**Films with (111) faces: maximum atomic spin moment and density of states near the Fermi level**

The table below lists the maximum atomic spin moment and density of states near the Fermi level of 9 films with (111) faces, all calculated with LDA in FLEUR. The calculations start from structures that had already been relaxed with PBE.

| crystal | crystal structure | film | max. spin moment of an atom (μB) | DOS within 0.2 eV of the Fermi level (states/eV per atom) |
|---|---|---|---|---|
| FeNi3(111) | Cu3Au type | 6.1 Å | 2.9 | 1.077 |
| Fe3Pt(111) | Cu3Au type | 4.3 Å | 2.8 | 1.407 |
| Fe2Ni3(111) | – | 10 Å, Fe at the surface | 2.4 | 1.465 |
| CoRh(111) | – | 8 Å, Rh at the surface | 1.8 | 1.661 |
| Co(111) | – | 8 Å, Co at the surface | 1.7 | 0.890 |
| La2CeSn9(111) | – | 8 Å, La at the surface | 0.8 | 0.945 |
| Ni3Au2(111) | – | 10 Å, Au at the surface | 0.7 | 1.302 |
| Ni3Ag2(111) | – | 10 Å, Ag at the surface | 0.7 | 1.260 |
| Ni(111) | – | 10 Å, Ni at the surface | 0.7 | 1.891 |

Ni(111) has the highest density of states near the Fermi level here, 1.891 states/eV per atom, while Co(111) has the lowest density of states near the Fermi level, 0.890 states/eV per atom. Sorting by density of states near the Fermi level leaves the maximum atomic spin moment without a clear pattern.